Listed are 14 crystals that contain sulfur together with their band gaps. The values were calculated in Elk 10.4.9 with PBEsol. All structures used here were previously relaxed with PBE+D3(BJ). The column giving the mean atomic mass follows from the formula and therefore carries no computational uncertainty.

| crystal | band gap (eV) | mean atomic mass (u) |
|---|---|---|
| TaWS4 (P-6m2) | 0.00 | 82.17 |
| RuS2 (CdI2 type) | 0.00 | 55.06 |
| PtSeS (P3m1) | 0.00 | 102.04 |
| Ga2SeS2 (P-3m1) | 0.00 | 56.51 |
| SnSeS (P6_3mc) | 0.00 | 76.58 |
| Sn2TeS3 (P3m1) | 0.00 | 76.87 |
| Mo2TeSe2S (P3m1) | 0.43 | 84.92 |
| HfSeS (P3m1) | 0.44 | 96.51 |
| PtSnSeS3 (P3m1) | 0.48 | 81.49 |
| MoSeS (P-3m1) | 0.51 | 68.99 |
| MoSeS (P6_3mc) | 0.63 | 68.99 |
| WMoSeS3 (P3m1) | 0.68 | 75.82 |
| WMoS4 (P-6m2) | 0.75 | 68.01 |
| La2SeS2 (P-3m1) | 1.69 | 84.18 |

The mean atomic mass hardly distinguishes Mo2TeSe2S (84.92 u) from La2SeS2 (84.18 u), whereas the band gap does, being 0.43 eV for the former and 1.69 eV for the latter. Comparing the mean atomic mass with the band gap across the table reveals no evident trend. Band gaps from PBEsol usually underestimate the measured values.